For 12 crystals that contain tantalum I calculated the volume per atom and density with MACE-MPA-0, using MACE 0.3.16, and collected the results in the table below. Only the mean atomic mass is not a result of the calculations, since it is just the formula weight divided by the number of atoms.

```
crystal             mean atomic mass (u)  volume per atom (Å³)  density (g/cm³)
TaGe (P6_3/mmc)                   126.79                  21.8            9.652
YScTa2O8 (C2)                      51.98                  12.0            7.191
KSrTaNbO6 (F-43m)                  49.66                  13.4            6.168
TaAlW (P-6m2)                     130.59                  16.2           13.380
ZrTa2SiO8 (P-4m2)                  50.77                  10.7            7.871
Ta3NbSe10 (P4mm)                  101.82                  40.4            4.189
Cs2TaNbO6 (P4/mmm)                 63.57                  14.4            7.309
CaTaFePbO6 (F-43m)                 58.01                  12.9            7.471
TaNb2WC2 (P3m1)                    95.77                  13.6           11.698
TaFePb2O6 (Fm-3m)                  74.72                  13.3            9.323
Ta3NbO10 (Cm)                      56.84                  14.3            6.614
TaC (R-3m)                         96.48                  13.7           11.678
```

On the whole, volume per atom and mean atomic mass rise together here. Where the volume per atom is larger, the mean atomic mass is usually higher as well. Compare Ta3NbO10 with TaFePb2O6. Although Ta3NbO10 has the larger volume per atom, 14.3 Å³ against 13.3 Å³, its mean atomic mass of 56.84 u is lower than that of TaFePb2O6, 74.72 u.

Bear in mind that some of these crystals exist only on paper, and calculations of this kind cannot tell whether all of them can be made.